Films that contain aluminium, calculated electron affinity, minimum direct gap and ionisation energy

Calculated values (WC, SIESTA) of the electron affinity, minimum direct gap and ionisation energy for 15 films that contain aluminium follow. Structures had been relaxed with PBE before these calculations.

| crystal | crystal structure | film | electron affinity (eV) | minimum direct gap (eV) | ionisation energy (eV) |
|---|---|---|---|---|---|
| BaAl2Si2(010) | Pnma | 8.5 Å | 3.0 | 0.5 | 3.378 |
| AlCuH4(100) | Cmmm | 5.9 Å | 4.1 | 0.8 | 4.773 |
| AlInBAs3(11-20) | P3m1 | 7.9 Å | 4.2 | 1.0 | 5.014 |
| Al2In3As2P3(11-20) | R3m | 6.2 Å | 4.6 | 0.6 | 5.213 |
| AlGaInP3(010) | Cm | 8.0 Å | 4.0 | 1.5 | 5.336 |
| GaAlP2(11-20) | R3m | 11.7 Å | 4.2 | 1.6 | 5.360 |
| Al2Ga2AsP3(010) | Cm | 9.8 Å | 3.9 | 1.8 | 5.378 |
| AlGa2P3(11-20) | P3m1 | 5.8 Å | 4.9 | 0.6 | 5.409 |
| Al2Ga3P5(11-20) | R3m | 5.8 Å | 5.0 | 0.5 | 5.419 |
| AlP(110) | zinc blende | 17.5 Å | 4.5 | 1.5 | 5.503 |
| AlGa2N3(11-20) | P3m1 | 9.5 Å | 3.9 | 1.8 | 5.660 |
| LaAlO3(100) | I4/mcm | 8.1 Å | 2.3 | 3.8 | 6.075 |
| ZnAlInO4(11-20) | R3m | 6.6 Å | 4.5 | 1.8 | 6.213 |
| AlGaO3(0001) | R-3 | 13.4 Å | 3.1 | 3.5 | 6.625 |
| Al2O3(100) | C2/m | 17.4 Å | 2.8 | 4.4 | 6.960 |

On the whole, sorting by minimum direct gap also sorts by ionisation energy, with some departures. AlInBAs3(11-20) and Al2Ga3P5(11-20) do not fit. The minimum direct gap is larger for AlInBAs3(11-20) (1.0 eV against 0.5 eV), while the ionisation energy of AlInBAs3(11-20) is lower (5.014 eV against 5.419 eV). Mean minimum direct gap: 3.4 eV for the 4 crystals that contain oxygen, 1.1 eV for the rest.